### Computed mean nearest-neighbour distance, density and maximum atomic spin moment of crystals of space group P6_3/mmc

This entry collects mean nearest-neighbour distance, density and maximum atomic spin moment of 12 crystals of space group P6_3/mmc, each obtained with PBEsol in Quantum ESPRESSO 7.5.

| crystal | mean nearest-neighbour distance (Å) | density (g/cm³) | max. spin moment of an atom (μB) |
|---|---|---|---|
| MnAgO2 | 2.00 | 7.165 | 2.1 |
| Ga2Cu4O7 | 1.93 | 5.952 | 0.5 |
| YFeO3 | 1.97 | 5.248 | 3.1 |
| ScMnO3 | 1.95 | 4.513 | 3.0 |
| Mn2Sn | 2.60 | 8.315 | 3.0 |
| Ni3Pd | 2.48 | 10.139 | 0.7 |
| HfMn2 | 2.53 | 11.814 | 0.6 |
| NiPd3 | 2.65 | 11.426 | 0.9 |
| Ta3VC2 | 2.28 | 13.197 | 1.0 |
| MnSbO3 | 1.99 | 5.824 | 3.1 |
| TaMn2 | 2.47 | 12.717 | 0.2 |
| MgVN2 | 2.06 | 4.777 | 0.4 |

In general, the density is higher where the mean nearest-neighbour distance is larger. Mn2Sn and Ta3VC2 go against this tendency: Mn2Sn has the larger mean nearest-neighbour distance (2.60 Å against 2.28 Å), yet its density is lower (8.315 g/cm³ against 13.197 g/cm³).